Maximum atomic spin moments of crystals that contain selenium

We calculated the maximum atomic spin moments of 10 crystals that contain selenium. The method was HSE06. The calculations ran in the unnamed plane-wave code. The atomic positions and cells had already been relaxed with PBE+D3(BJ). The mean atomic mass comes from the formula alone. No calculation was needed for it.

| crystal | max. spin moment of an atom (μB) | mean atomic mass (u) |
|---|---|---|
| VMoSe3S (P3m1) | 1.13 | 69 |
| FeSe2 (P6_3/mmc) | 2.72 | 71 |
| FeSe2 (CdI2 type) | 2.63 | 71 |
| VWSe2S2 (P3m1) | 1.03 | 76 |
| VBiSe2S2 (P3m1) | 1.27 | 80 |
| VSnSe4 (P-3m1) | 1.33 | 81 |
| ReMoSe2S2 (P-6m2) | 0.63 | 84 |
| LaVSe4 (P2/m) | 1.72 | 84 |
| LaVSe4 (P-6m2) | 2.19 | 84 |
| VPtSe4 (P2/m) | 1.69 | 94 |

The maximum atomic spin moment ranges from 0.63 μB for ReMoSe2S2 to 2.72 μB for FeSe2 (P6_3/mmc). In this table the mean atomic mass and the maximum atomic spin moment show no clear relation. Group the crystals by whether they contain sulfur. There are 4 that do, with a mean maximum atomic spin moment of 1.01 μB. The others have a mean maximum atomic spin moment of 2.05 μB.